## Results for point defects in crystals that contain aluminium: maximum gap near the Fermi level and defect formation energy

This table gives calculated values of the maximum gap near the Fermi level and defect formation energy for 8 point defects in crystals that contain aluminium. The calculations used PBE and were carried out in Quantum ESPRESSO 7.5.

| crystal | crystal structure | defect | max. gap near the Fermi level (eV) | defect formation energy (eV) |
|---|---|---|---|---|
| AlGaO3 | C2/m | Ga vacancy, cell of 29 atoms | 3.262 | 9.303 |
| AlCuSe2 | I-42d | Al-on-Cu antisite, cell of 32 atoms | 0.680 | 2.173 |
| Al3GaIn2N6 | Cm | Ga-on-Al antisite (site 3 of 3), cell of 36 atoms | 1.460 | 1.761 |
| Al3Sb2As | P-4m2 | H interstitial, cell of 25 atoms | 0.649 | 1.495 |
| ScAlGa2O6 | R3 | Al-on-Sc antisite, cell of 40 atoms | 3.606 | 1.407 |
| AlH3S3 | P2_12_12_1 | S vacancy (site 1 of 3), cell of 27 atoms | 2.803 | 1.401 |
| AlGaSbP | Pmm2 | Ga-on-Al antisite, cell of 32 atoms | 0.242 | 0.215 |
| YAlO3 | R3 | Li interstitial, cell of 41 atoms | 3.654 | 0.176 |

Within this table, the maximum gap near the Fermi level and the defect formation energy show no clear relation to each other. Of all the entries, the Li interstitial in YAlO3 shows the largest maximum gap near the Fermi level (3.654 eV), while the Ga-on-Al antisite in AlGaSbP shows the smallest maximum gap near the Fermi level (0.242 eV). On average, the maximum gap near the Fermi level is 3.507 eV for the 3 crystals that contain oxygen and 1.167 eV for the others.